Below are the band gap and lattice parameter a of 11 crystals of space group P3_121. All values were calculated at the r2SCAN level with VASP 6.6.1.

| crystal | band gap (eV) | a (Å) |
|---|---|---|
| CdTe | 0.6 | 4.560 |
| HgTe | 0.9 | 4.673 |
| HgSe | 1.3 | 4.414 |
| B2S3 | 2.5 | 5.467 |
| CdF2 | 2.8 | 5.298 |
| TiO2 | 3.9 | 5.720 |
| BAsO4 | 5.0 | 4.563 |
| ZrO2 | 5.1 | 6.212 |
| SiO2 | 6.6 | 4.925 |
| CO2 | 6.9 | 4.026 |
| BPO4 | 8.1 | 4.475 |

In this set of crystals, the lattice parameter a and the band gap do not appear to be related in any clear way. With lattice parameters a of 4.560 Å and 4.563 Å, CdTe and BAsO4 hardly differ in this respect, whereas their band gaps of 0.6 eV and 5.0 eV do. CO2 shows the smallest lattice parameter a (4.026 Å), and ZrO2 the largest (6.212 Å).